All entries are calculated values: the Debye temperature, elastic constant C12, elastic constant C13 and Young's modulus of 19 crystals that contain tin, computed with MACE-MPA-0 using MACE.

| crystal | structure | elastic Debye temperature (K) | C12 (GPa) | C13 (GPa) | Young's modulus (GPa) |
|---|---|---|---|---|---|
| CdSnAsP | R3m | 194.16 | 48 | 21.96 | 41.8 |
| Ge5Sn2Pb3 | I-4m2 | 153.38 | 20 | 29.20 | 36.4 |
| ZnSnBi2O6 | R3 | 195.36 | 100 | 32.43 | 45.3 |
| InAgSn2 | P-6m2 | 118.02 | 41 | 35.02 | 22.0 |
| Si2Ge5Sn3 | R3m | 257.13 | 49 | 39.06 | 68.3 |
| Si3Sn5 | P3m1 | 202.08 | 43 | 39.34 | 45.0 |
| ZnCdGeSnO6 | R3 | 379.49 | 119 | 40.19 | 111.8 |
| Sn3Se2S | P-3m1 | 208.44 | 32 | 42.80 | 52.2 |
| Sn2SeS | R-3m | 212.53 | 33 | 44.31 | 52.4 |
| CuAuSnBi | P3m1 | 152.04 | 63 | 52.90 | 48.7 |
| Mn2ReSnC | P4/mmm | 340.50 | 86 | 74.52 | 164.4 |
| Sr3HfSn2O9 | P4/mmm | 507.97 | 72 | 74.58 | 222.9 |
| InCu6Sn | P-6m2 | 271.22 | 84 | 82.89 | 93.1 |
| Ge5SnN8 | R-3m | 661.85 | 118 | 84.16 | 315.1 |
| Zn2SiSnO6 | R-3 | 369.36 | 149 | 86.24 | 94.8 |
| Si5Ge2SnC4 | R3 | 464.17 | 92 | 88.02 | 131.3 |
| SnO2 | I4_1/amd | 370.42 | 53 | 88.74 | 113.7 |
| GaCuSn2O6 | R3 | 408.31 | 143 | 91.70 | 136.8 |
| ZrHfSiSnO8 | I-4m2 | 455.22 | 93 | 139.05 | 163.2 |

Debye temperature and Young's modulus are positively correlated in this set: crystals whose Debye temperature is higher mostly have a higher Young's modulus. This does not apply to every pair. ZnCdGeSnO6 has a higher Debye temperature than Mn2ReSnC (379.49 K and 340.50 K) and nevertheless a lower Young's modulus (111.8 GPa and 164.4 GPa). The Young's modulus ranges from 22.0 GPa for InAgSn2 to 315.1 GPa for Ge5SnN8.